Maximum shift of a host atom and defect formation energy in point defects in crystals that contain niobium

Listed below are 12 point defects in crystals that contain niobium with their maximum shift of a host atom and defect formation energy, as computed with MACE-MPA-0 in MACE 0.3.16.

| crystal | crystal structure | defect | max. shift of a host atom (Å) | defect formation energy (eV) |
|---|---|---|---|---|
| TaNb3N4 | C2 | Nb-on-Ta antisite, cell of 32 atoms | 0.02 | 0.0 |
| TiNbAl2Ru4 | R-3m | Al vacancy, cell of 31 atoms | 0.04 | 4.4 |
| NbReB4 | P-6m2 | Nb vacancy, cell of 47 atoms | 0.04 | 4.5 |
| ZrTaNb2N4 | P-6m2 | Zr vacancy, cell of 31 atoms | 0.04 | 2.1 |
| K2TaNbO6 | Fm-3m | K vacancy, cell of 29 atoms | 0.05 | 3.6 |
| ScNbC2 | R-3m | Sc-on-Nb antisite, cell of 28 atoms | 0.06 | 0.8 |
| NbMo | Cmm2 | Nb vacancy (site 1 of 3), cell of 23 atoms | 0.06 | 3.2 |
| Ta2Nb2C3 | R3m | Nb vacancy (6-fold site), cell of 27 atoms | 0.07 | 4.4 |
| Zr3Hf2NbN6 | P2/m | O interstitial, cell of 25 atoms | 0.35 | -0.3 |
| NbGaC2 | P6_3mc | Nb interstitial, cell of 33 atoms | 0.40 | -0.9 |
| Nb6BC3 | Amm2 | B-on-C antisite (next to 1 C and 8 Nb), cell of 30 atoms | 0.49 | -0.4 |
| Ti3NbN4 | P4/mmm | C interstitial, cell of 33 atoms | 0.85 | 4.5 |

No clear relation between the defect formation energy and the maximum shift of a host atom is apparent in the table. The largest and smallest values of the maximum shift of a host atom are those of the C interstitial in Ti3NbN4 (0.85 Å) and the Nb-on-Ta antisite in TaNb3N4 (0.02 Å).